For 7 films that contain silicon, the table shows the density of states near the Fermi level and work function. These were obtained from PBE calculations in Quantum ESPRESSO 7.5. These calculations start from structures relaxed with LDA.

\begin{tabular}{lrrrr}
\hline
crystal & crystal structure & film & DOS within 0.2 eV of the Fermi level (states/eV per atom) & work function (eV) \\
\hline
Hf2Si(101) & I4/mcm & 10.0 Å & 0.619 & 3.443 \\
HfTiSi2(010) & P2\_1/m & 7.3 Å & 0.561 & 3.768 \\
ZrTiSi3Ge(100) & C2 & 8.6 Å & 0.447 & 4.032 \\
Pt4Si2GePb(100) & – & 7 Å, Pb at the surface & 0.389 & 4.359 \\
Pt2SiGe(100) & – & 7 Å, Ge at the surface & 0.389 & 4.787 \\
NiSi(001) & Pnma & 13.7 Å & 0.377 & 4.405 \\
RuSi(110) & CsCl type & 12.3 Å & 0.295 & 4.945 \\
\hline
\end{tabular}

Of all crystals in the table, Hf2Si(101) has the highest density of states near the Fermi level, at 0.619 states/eV per atom. The lowest density of states near the Fermi level belongs to RuSi(110), at 0.295 states/eV per atom. In most cases, a larger work function goes with a lower density of states near the Fermi level. The tendency fails for Pt2SiGe(100) and NiSi(001). Of the two, Pt2SiGe(100) has the larger work function, with 4.787 eV against 4.405 eV. But the density of states near the Fermi level of Pt2SiGe(100) is higher: 0.389 states/eV per atom against 0.377 states/eV per atom.